# Volume per atom, density of states near the Fermi level and density of crystals that contain tungsten

The table lists the volume per atom, density of states near the Fermi level and density of 8 crystals that contain tungsten, all calculated with WC in SIESTA.

\begin{tabular}{lrrrr}
\hline
crystal & structure & volume per atom (Å³) & DOS within 0.2 eV of the Fermi level (states/eV per atom) & density (g/cm³) \\
\hline
KAgWCl6 & F-43m & 23.44 & 0.8 & 4.3 \\
ZrAlWC & P6\_3mc & 14.83 & 0.5 & 8.8 \\
AlNi2W & Heusler & 12.64 & 0.7 & 10.8 \\
Ta3Al5W2 & P4/mmm & 15.98 & 0.6 & 10.9 \\
WMoN & P2/m & 11.99 & 0.5 & 13.6 \\
W2MoN3 & P-6m2 & 10.16 & 0.5 & 13.8 \\
Ta3W2C5 & C2/m & 10.79 & 0.4 & 14.9 \\
NbW3 & Cmmm & 16.23 & 0.4 & 16.5 \\
\hline
\end{tabular}

On the whole, the density is lower where the density of states near the Fermi level is higher. Ta3Al5W2 and ZrAlWC do not fit the pattern. With 0.6 states/eV per atom, Ta3Al5W2 has a higher density of states near the Fermi level than ZrAlWC with 0.5 states/eV per atom, yet the density of Ta3Al5W2 (10.9 g/cm³) is higher than that of ZrAlWC (8.8 g/cm³). The highest density belongs to NbW3 (16.5 g/cm³) and the lowest to KAgWCl6 (4.3 g/cm³).